Survey of linear thermal expansion coefficient at 300 K, Poisson's ratio and Debye temperature in elemental crystals

For 18 elemental crystals, the linear thermal expansion coefficient at 300 K, Poisson's ratio and Debye temperature were calculated with r2SCAN in VASP. The results follow.

| crystal | structure | linear thermal expansion at 300 K (×10⁻⁶/K) | Poisson's ratio | elastic Debye temperature (K) |
|---|---|---|---|---|
| Pb | fcc | 30.64 | 0.38 | 109.19 |
| Rh | fcc | 8.19 | 0.26 | 502.02 |
| Nb | Fd-3m | 6.13 | 0.37 | 307.16 |
| Si | Cmcm | 1.96 | 0.24 | 586.90 |
| Ge | P4_32_12 | 7.46 | 0.17 | 367.43 |
| Sn | Cmcm | 4.60 | 0.27 | 194.93 |
| Cu | P6_3/mmc | 14.41 | 0.35 | 359.91 |
| Mn | fcc | 8.83 | 0.31 | 605.45 |
| Te | R-3 | 27.03 | 0.17 | 131.84 |
| Rh | P6_3/mmc | 8.27 | 0.28 | 469.75 |
| Ge | diamond | 6.27 | 0.20 | 374.44 |
| Ge | P4_2/mnm | 5.88 | 0.23 | 319.45 |
| Ir | fcc | 6.44 | 0.24 | 442.17 |
| Ir | R-3m | 6.68 | 0.29 | 393.45 |
| Te | P3_121 | 29.07 | 0.22 | 138.69 |
| Re | hcp | 5.84 | 0.30 | 397.11 |
| Cu | R-3m | 14.42 | 0.34 | 371.25 |
| Pd | P6_3/mmc | 11.81 | 0.43 | 201.53 |

The 3 crystals that contain germanium have a mean Poisson's ratio of 0.20, against 0.30 for the others. Knowing the linear thermal expansion coefficient at 300 K of a crystal in this table says little about its Poisson's ratio.